Using PET-OMat-S in UPET, we calculate the mean nearest-neighbour distance and surface energy for each of 6 films with (10-11) faces. The table shows the values.

| crystal | crystal structure | film | mean nearest-neighbour distance (Å) | surface energy (J/m²) |
|---|---|---|---|---|
| NbB2(10-11) | P6/mmm | 12.5 Å | 1.981 | 1.88 |
| Cu(10-11) | hcp | 7.9 Å | 2.520 | 1.52 |
| SrZn2Sb2(10-11) | P-3m1 | 6.9 Å | 2.781 | 0.45 |
| Li3In2(10-11) | R-3m | 7.8 Å | 2.880 | 0.66 |
| ThCd2(10-11) | P6/mmm | 13.3 Å | 3.066 | 0.82 |
| Bi(10-11) | R-3m | 7.5 Å | 3.113 | 0.25 |

Bi(10-11) gives the lowest surface energy we find in this table, 0.25 J/m², while NbB2(10-11) gives the highest surface energy, 1.88 J/m². Sorting the rows by mean nearest-neighbour distance shows that the surface energy mostly drops along the way, so a larger mean nearest-neighbour distance tends to mean a lower surface energy. The tendency does not hold for ThCd2(10-11) and SrZn2Sb2(10-11). Although ThCd2(10-11) has the larger mean nearest-neighbour distance of the two, 3.066 Å against 2.781 Å, its surface energy of 0.82 J/m² is higher than the 0.45 J/m² of SrZn2Sb2(10-11).